## Crystals that contain oxygen and their effective electron mass and minimum direct gap

Each row is one of 7 crystals that contain oxygen, and the columns give its effective electron mass and minimum direct gap as calculated with r2SCAN+D3(BJ) using the unnamed plane-wave code. The crystal structures were relaxed beforehand with another method, PBE.

| crystal | structure | electron mass (mₑ) | minimum direct gap (eV) |
|---|---|---|---|
| Ta2NbPO10 | Amm2 | 2.1 | 3.7 |
| Ta2NbAsO10 | Amm2 | 1.8 | 3.7 |
| Na2Nb2S3O3 | R3 | 1.0 | 1.5 |
| MgZn7O8 | Pm | 0.2 | 1.4 |
| Ta2NbBiO10 | Amm2 | 1.1 | 1.6 |
| Na2Nb2Se3O3 | R3 | 1.0 | 1.0 |
| Mg3Zn4CdO8 | Pm | 0.3 | 1.7 |

Crystals with a larger minimum direct gap mostly have a larger effective electron mass as well. One pair that goes against it is Mg3Zn4CdO8 (minimum direct gap 1.7 eV, effective electron mass 0.3 mₑ) and Na2Nb2S3O3 (minimum direct gap 1.5 eV, effective electron mass 1.0 mₑ). Mg3Zn4CdO8 has the larger minimum direct gap, yet its effective electron mass is smaller. Mean minimum direct gap: 3.0 eV for the 3 crystals that contain tantalum, 1.4 eV for all others.